The table lists the mean nearest-neighbour distance, longitudinal speed of sound and bulk modulus of 10 crystals that contain platinum, calculated with PET-OMAD-S in UPET 0.3.1.

```
crystal	mean nearest-neighbour distance (Å)	longitudinal speed of sound (km/s)	bulk modulus (GPa)
Co4CuPt3O8 (R-3m)	1.90	5.938	240.7
PtIrMo6 (Pm-3)	2.54	5.520	273.8
TiPtSi (Pnma)	2.46	5.450	187.0
Ti2NiPtGe2 (P-4m2)	2.47	5.413	152.4
Al3NiPtRh (P4mm)	2.54	5.217	177.0
Zr4ZnPt (C2/m)	2.87	4.300	114.5
ZnPt6Sn (Fm-3m)	2.78	4.147	222.8
Al2InPt (P-3m1)	2.57	3.921	78.3
InPt4Sb (C2/m)	2.66	3.662	154.6
Au3PtSn4 (P2/m)	2.76	3.334	96.0
```

Crystals with a larger mean nearest-neighbour distance mostly have a lower longitudinal speed of sound. Zr4ZnPt does not follow this tendency: its mean nearest-neighbour distance is larger than that of InPt4Sb (2.87 Å compared with 2.66 Å), yet its longitudinal speed of sound is higher (4.300 km/s compared with 3.662 km/s). The mean nearest-neighbour distance ranges from 1.90 Å for Co4CuPt3O8 to 2.87 Å for Zr4ZnPt.